Runs in VASP 6.6.1 with r2SCAN gave the Debye temperature, elastic constant C33, shear modulus and band gap of the 9 crystals of space group R-3c listed in the table.

\begin{tabular}{lrrrr}
\hline
crystal & elastic Debye temperature (K) & C33 (GPa) & shear modulus (GPa) & band gap (eV) \\
\hline
Al2O3 & 1050 & 512 & 168 & 7.183 \\
SeO3 & 790 & 371 & 146 & 1.171 \\
AlF3 & 682 & 193 & 71 & 9.102 \\
Ga2O3 & 622 & 379 & 102 & 3.459 \\
TeO3 & 621 & 303 & 117 & 1.942 \\
LaAlO3 & 546 & 429 & 86 & 4.397 \\
GaF3 & 488 & 154 & 52 & 6.095 \\
WO3 & 426 & 238 & 71 & 1.347 \\
InF3 & 287 & 77 & 22 & 5.066 \\
\hline
\end{tabular}

Al2O3 came out with the highest Debye temperature (1050 K), while InF3 had the lowest Debye temperature (287 K). A higher shear modulus tended to go with a higher Debye temperature in this table. TeO3 and AlF3 were one exception. Although TeO3 had the higher shear modulus (117 GPa, against 71 GPa for AlF3), its Debye temperature of 621 K was lower than the 682 K of AlF3. Series: AlF3 682 K, GaF3 488 K, InF3 287 K. Down the group, the Debye temperature fell at each step.